Point defects in crystals that contain tantalum: outward shift of the neighbours, density of states near the Fermi level, defect formation energy and maximum shift of a host atom

This table contains calculated values of outward shift of the neighbours, density of states near the Fermi level, defect formation energy and maximum shift of a host atom for 9 point defects in crystals that contain tantalum. All calculations were done in VASP 6.6.1 using LDA.

```
crystal   crystal structure                                      defect  mean outward shift of neighbours (Å)  DOS within 0.4 eV of the Fermi level (states/eV per atom)  defect formation energy (eV)  max. shift of a host atom (Å)
Ta3SnS6            P6_3/mcm         Ta-on-Sn antisite, cell of 40 atoms                                 -0.37                                                      0.287                         -0.53                           0.50
Ta2NbAl9               C2/m  Al vacancy (site 2 of 4), cell of 23 atoms                                 -0.05                                                      0.374                          2.78                           0.13
TiTaAl4                Amm2  Al vacancy (site 1 of 4), cell of 35 atoms                                 -0.03                                                      0.438                          1.67                           0.10
TaNbVC3                P3m1                 V vacancy, cell of 23 atoms                                  0.04                                                      0.325                          5.00                           0.10
TaNbC                  P2/m                Ta vacancy, cell of 23 atoms                                  0.07                                                      0.513                          5.33                           0.09
Ta3Nb2C5               C2/m   C vacancy (site 2 of 3), cell of 29 atoms                                  0.08                                                      0.344                          0.43                           0.09
TaNbC2               P4/mmm                Nb vacancy, cell of 31 atoms                                  0.01                                                      0.325                          5.02                           0.06
TaNbN2                P-6m2                 N vacancy, cell of 35 atoms                                  0.01                                                      0.201                          5.41                           0.01
TaWMoP3                P3m1          Mo-on-W antisite, cell of 24 atoms                                  0.00                                                      0.411                         -0.47                           0.01
```

The density of states near the Fermi level ranges from 0.201 states/eV per atom for the N vacancy in TaNbN2 to 0.513 states/eV per atom for the Ta vacancy in TaNbC. Comparing the density of states near the Fermi level with the outward shift of the neighbours for these crystals gives no clear relation. The energies listed are for neutral defects, where atoms are exchanged with the pure elements.